Runs in VASP 6.6.1 with G0W0@PBE gave the band gaps of the 15 crystals that contain hafnium listed in the table. Structures used here came from an earlier relaxation with PBE. The mean atomic mass was added from the formula and did not come from the calculations.

<table>
<tr><th>crystal</th><th>structure</th><th>band gap (eV)</th><th>mean atomic mass (u)</th></tr>
<tr><td>ZrHfTi2O8</td><td>P2</td><td>4.37</td><td>41</td></tr>
<tr><td>HfSiO4</td><td>F-43m</td><td>7.03</td><td>45</td></tr>
<tr><td>ZrHfGe2O8</td><td>C2/m</td><td>2.95</td><td>45</td></tr>
<tr><td>ZrHfGeO6</td><td>P3m1</td><td>3.13</td><td>49</td></tr>
<tr><td>ZrHf2TiO8</td><td>P2</td><td>4.75</td><td>52</td></tr>
<tr><td>ZrHf2TiO8</td><td>I-42m</td><td>5.23</td><td>52</td></tr>
<tr><td>HfSnO4</td><td>Cmmm</td><td>3.68</td><td>60</td></tr>
<tr><td>ZrHf3O8</td><td>P4/mmm</td><td>4.96</td><td>63</td></tr>
<tr><td>ZrHf3O8</td><td>P-4m2</td><td>6.01</td><td>63</td></tr>
<tr><td>Ba2ZrHfO6</td><td>P4/mmm</td><td>4.78</td><td>64</td></tr>
<tr><td>HfInN2F</td><td>P-6m2</td><td>1.07</td><td>68</td></tr>
<tr><td>HfTiPb2O6</td><td>Imm2</td><td>3.82</td><td>74</td></tr>
<tr><td>Ba2HfO4</td><td>I4/mmm</td><td>4.69</td><td>74</td></tr>
<tr><td>HfPbO3</td><td>R3m</td><td>3.49</td><td>87</td></tr>
<tr><td>Cs2HfI3Cl3</td><td>R3m</td><td>4.98</td><td>103</td></tr>
</table>

The band gap was largest for HfSiO4 (7.03 eV) and smallest for HfInN2F (1.07 eV). No clear relation between the mean atomic mass and the band gap was seen in this table.